The minimum direct gaps tabulated here were calculated for 10 crystals that contain germanium. The calculations used PBE0 and were run in the unnamed plane-wave code. The crystal structures were relaxed beforehand with PBEsol, a different method from the one used for the values here. The column for mean atomic mass follows from each formula alone and is independent of the calculations.

```
crystal           mean atomic mass (u)  minimum direct gap (eV)
Si2GeO6 (C222)                   24.98                     7.35
SiGeO4 (C2)                      27.45                     6.80
TiGe2O6 (C222)                   32.12                     6.74
Mg2GeO4 (P-3m1)                  26.46                     6.06
Si3Ge3N8 (Pm)                    29.59                     5.65
TiGeO4 (Cmmm)                    30.75                     3.68
GeSn3O8 (I-42m)                  46.40                     3.46
Hf2GeO6 (Immm)                   58.40                     3.32
Ti2Pt2SiGe (R3m)                 97.77                     2.73
Si5GeSn2 (R3m)                   56.31                     1.02
```

Crystals with a larger minimum direct gap tend, on the whole, to have a lower mean atomic mass. One departure from the trend involves TiGe2O6 and Si3Ge3N8. The minimum direct gap is 6.74 eV for TiGe2O6 and 5.65 eV for Si3Ge3N8, whereas the mean atomic mass is 32.12 u and 29.59 u respectively, so the mean atomic mass of TiGe2O6 is higher despite its larger minimum direct gap.

At 7.35 eV, the minimum direct gap of Si2GeO6 exceeds that of every other entry, and at 1.02 eV, the minimum direct gap of Si5GeSn2 is below all the rest. Splitting the table, the 7 entries that contain oxygen average 5.34 eV in minimum direct gap, compared with 3.13 eV for the others.